## Maximum atomic spin moment and maximum atomic orbital moment of point defects in crystals that contain silicon

The table below lists the maximum atomic spin moment and maximum atomic orbital moment of 14 point defects in crystals that contain silicon, as calculated with PBEsol+SOC in VASP. The crystal structures had been relaxed with r2SCAN before these calculations.

| crystal | crystal structure | defect | max. spin moment of an atom (μB) | max. orbital moment of an atom (μB) |
|---|---|---|---|---|
| CdSiP2 | I-42d | V-doped, cell of 40 atoms | 2.268 | 0.114 |
| Co3Si | P6_3/mmc | Al-doped, cell of 24 atoms | 1.075 | 0.047 |
| BaSi2 | Pnma | Ti-doped, cell of 24 atoms | 1.030 | 0.035 |
| Si2N2O | Cmc2_1 | V-doped, cell of 40 atoms | 0.922 | 0.017 |
| Si3Ge3N8 | Cc | Si vacancy (site 1 of 3), cell of 27 atoms | 0.629 | 0.002 |
| Si2SnN4 | Cc | Sn vacancy, cell of 27 atoms | 0.550 | 0.003 |
| Si | Cmcm | Co-doped, cell of 60 atoms | 0.540 | 0.021 |
| SiGe3Sn2N8 | R3m | Ge vacancy, cell of 27 atoms | 0.501 | 0.002 |
| Y2Si2O7 | C2/m | Hf-doped, cell of 33 atoms | 0.465 | 0.139 |
| HfSiO4 | I4_1/amd | 25% Na | 0.415 | 0.003 |
| SiO2 | P4_12_12 | Cd-doped, cell of 24 atoms | 0.401 | 0.017 |
| Si5SnN8 | Pm | B-doped, cell of 28 atoms | 0.350 | 0.000 |
| SiGe4SnN8 | I-4 | In-doped, cell of 28 atoms | 0.298 | 0.000 |
| SiC | zinc blende | Li-doped, cell of 54 atoms | 0.100 | 0.000 |

In general, a larger maximum atomic spin moment goes together with a larger maximum atomic orbital moment. An exception is V-doped Si2N2O. Its maximum atomic spin moment of 0.922 μB exceeds the 0.465 μB of Hf-doped Y2Si2O7, but its maximum atomic orbital moment, 0.017 μB, is smaller than that of Hf-doped Y2Si2O7, 0.139 μB. The tendency is also not followed by the Si vacancy in Si3Ge3N8 and Cd-doped SiO2. In this pair it is the Si vacancy in Si3Ge3N8 that has the larger maximum atomic spin moment, at 0.629 μB compared with 0.401 μB for Cd-doped SiO2. Its maximum atomic orbital moment, however, is smaller, amounting to 0.002 μB as against 0.017 μB. Of the crystals listed, V-doped CdSiP2 has the largest maximum atomic spin moment, 2.268 μB, and Li-doped SiC the smallest, 0.100 μB.